# Calculated values of distance to the site's neighbours and change in volume per atom for point defects in crystals that contain titanium

Using UPET 0.3.1 with PET-OMAD-S, I obtained the distance to the site's neighbours and change in volume per atom of 8 point defects in crystals that contain titanium, listed in the table below.

| crystal | crystal structure | defect | mean distance to neighbours (Å) | change in volume (%) |
|---|---|---|---|---|
| Ti3Au | Pm-3n | 12.5% Ag | 2.837 | 0.21 |
| TiN | rock salt | Ga-doped, cell of 32 atoms | 2.085 | 0.24 |
| TiSi | Pnma | 6.25% Ge | 2.587 | 0.44 |
| Ti2GaC | P6_3/mmc | Sn-doped, cell of 32 atoms | 2.956 | 1.11 |
| HfTi4N5 | R-3m | 20% C | 2.122 | 1.28 |
| Ti3MoSi4 | Pm | 6.25% Sn | 2.678 | 2.35 |
| TiVCN | R3m | 14.3% Sn | 2.170 | 2.56 |
| Ti2CN | Pmmn | 6.25% Pb | 2.257 | 3.81 |

The change in volume per atom ranges from 0.21 % for Ti3Au with 12.5% Ag to 3.81 % for Ti2CN with 6.25% Pb. In this table I see no clear relation between the distance to the site's neighbours and the change in volume per atom.